For 10 crystals that contain cadmium, the band gap, mean nearest-neighbour distance and effective hole mass were calculated with PBEsol in VASP, and the results are collected in the following table. It should be kept in mind that these calculations say nothing about whether all of the crystals can be made. Some of them exist only on paper.

| crystal | band gap (eV) | mean nearest-neighbour distance (Å) | hole mass (mₑ) |
|---|---|---|---|
| Ca4ZnCdN4 (Cmmm) | 0.3 | 2.1170 | 0.667 |
| Mg2BeCd2HgSe6 (Pm) | 1.0 | 2.4688 | 0.277 |
| Mg3CdSe4 (P-43m) | 1.9 | 2.5784 | 0.414 |
| Cs2CdPbF6 (Fm-3m) | 3.6 | 2.4581 | 0.838 |
| GaInCdSe4 (P222) | 0.8 | 2.4863 | 0.253 |
| MnCdSeS (Cm) | 0.9 | 2.4223 | 1.122 |
| MgZn3Cd4Te8 (I-4m2) | 0.9 | 2.6913 | 0.178 |
| CdSe (P6_3mc) | 0.5 | 2.6390 | 0.136 |
| MgCd4S5 (I-4m2) | 1.3 | 2.5017 | 0.371 |
| MgZnCd2Se4 (I-4) | 1.1 | 2.5109 | 0.256 |

Crystals with a larger mean nearest-neighbour distance tend to have a smaller effective hole mass. An exception is provided by Mg3CdSe4 and GaInCdSe4. The mean nearest-neighbour distance is larger for Mg3CdSe4, at 2.5784 Å compared with 2.4863 Å, yet the effective hole mass of Mg3CdSe4 is larger, at 0.414 mₑ compared with 0.253 mₑ. The mean nearest-neighbour distance ranges from 2.1170 Å for Ca4ZnCdN4 to 2.6913 Å for MgZn3Cd4Te8.